# Crystals that contain copper: volume per atom and density from calculation

The table lists the calculated volume per atom and density of 11 crystals that contain copper, obtained at the WC level with SIESTA 5.4.2. The column of mean atomic masses derived from the formulas, not from the calculations.

| crystal | volume per atom (Å³) | mean atomic mass (u) | density (g/cm³) |
|---|---|---|---|
| KCuH3 (I4/mcm) | 11.1 | 21 | 3.2 |
| AlCuSe2 (I-42d) | 22.0 | 62 | 4.7 |
| AlCuO2 (R-3m) | 9.9 | 31 | 5.1 |
| Cu2F3 (R-3c) | 11.6 | 37 | 5.3 |
| AlCu (P4/nmm) | 13.2 | 45 | 5.7 |
| CuSbSeO (R3m) | 18.7 | 70 | 6.2 |
| NiCuO2 (Pmmm) | 10.1 | 39 | 6.3 |
| In2Cu9Sn (P-3m1) | 13.8 | 77 | 9.2 |
| CuAgPdSb (F-43m) | 16.7 | 100 | 9.9 |
| CuPtSb2 (P-3m1) | 20.2 | 126 | 10.3 |
| Cu2AgPd3Sn2 (Pm) | 15.7 | 99 | 10.5 |

Broadly, the crystals with the higher mean atomic masses were also those with the larger volumes per atom. The tendency did not hold for CuAgPdSb and AlCuSe2. Although CuAgPdSb had the higher mean atomic mass, 100 u against 62 u, its volume per atom was smaller (16.7 Å³ against 22.0 Å³). The volume per atom ranged from 9.9 Å³ for AlCuO2 to 22.0 Å³ for AlCuSe2.